Calculated values of the formation energy, elastic constant C33, Poisson's ratio and Debye temperature are reported for 11 crystals of space group P-3m1. All calculations were performed with UPET at the PET-OMAD-S level.

| crystal | formation energy (eV/atom) | C33 (GPa) | Poisson's ratio | elastic Debye temperature (K) |
|---|---|---|---|---|
| ZnPtGe2 | −0.2211 | 210.8 | 0.428 | 151.0 |
| MgTl2C2 | 1.2601 | 56.0 | 0.375 | 179.3 |
| InCu2Au | 0.1154 | 174.7 | 0.401 | 194.1 |
| Pd3Si2 | −0.5440 | 224.7 | 0.422 | 240.1 |
| ZnSn2S3 | −0.4682 | 122.9 | 0.342 | 258.5 |
| Ti3Ta3Cu2Ru4 | −0.3255 | 313.2 | 0.403 | 265.1 |
| Nb4W5 | −0.0379 | 320.4 | 0.348 | 300.5 |
| Ge3SeS2 | −0.2633 | 95.9 | 0.276 | 328.6 |
| TiAl2Ru3 | −0.7217 | 335.5 | 0.300 | 467.9 |
| Zr2NbC2N | −1.2420 | 415.8 | 0.238 | 662.7 |
| YSc5N6 | −2.0366 | 410.6 | 0.184 | 832.3 |

The upper end of the formation energy range is occupied by MgTl2C2 (1.2601 eV/atom) and the lower end by YSc5N6 (−2.0366 eV/atom). Crystals with a higher formation energy tend to show a lower Debye temperature. An exception is provided by Nb4W5 and Pd3Si2: Nb4W5 has the higher formation energy (−0.0379 eV/atom against −0.5440 eV/atom), yet its Debye temperature is higher (300.5 K against 240.1 K). A similar exception is presented by InCu2Au and ZnPtGe2. For InCu2Au, a higher formation energy was calculated (0.1154 eV/atom, compared with −0.2211 eV/atom for ZnPtGe2), but the Debye temperature obtained for InCu2Au (194.1 K) is higher than that of ZnPtGe2, which amounts to 151.0 K.